## The lattice parameter a and minimum direct gap of crystals of space group P2_1/m that contain chlorine

Calculated with PBEsol in Quantum ESPRESSO, the lattice parameter a and minimum direct gap of 6 crystals of space group P2_1/m that contain chlorine are set out below. The mean atomic mass requires no calculation, being determined by the formula.

| crystal | a (Å) | minimum direct gap (eV) | mean atomic mass (u) |
|---|---|---|---|
| NaClO3 | 4.2009 | 5.11 | 21.3 |
| KClO3 | 4.6318 | 5.39 | 24.5 |
| RbClO3 | 4.8831 | 5.47 | 33.8 |
| LaCN2Cl | 5.3095 | 3.65 | 42.9 |
| BaCSNCl | 5.8193 | 4.04 | 46.2 |
| RbGeCl3 | 5.7128 | 3.52 | 52.9 |

The lattice parameter a ranges from 4.2009 Å for NaClO3 to 5.8193 Å for BaCSNCl. On the whole, a higher mean atomic mass goes with a larger lattice parameter a. One departure from the tendency involves RbGeCl3 and BaCSNCl. Although RbGeCl3 has the higher mean atomic mass of the two, at 52.9 u against 46.2 u, its lattice parameter a of 5.7128 Å is smaller than the 5.8193 Å of BaCSNCl.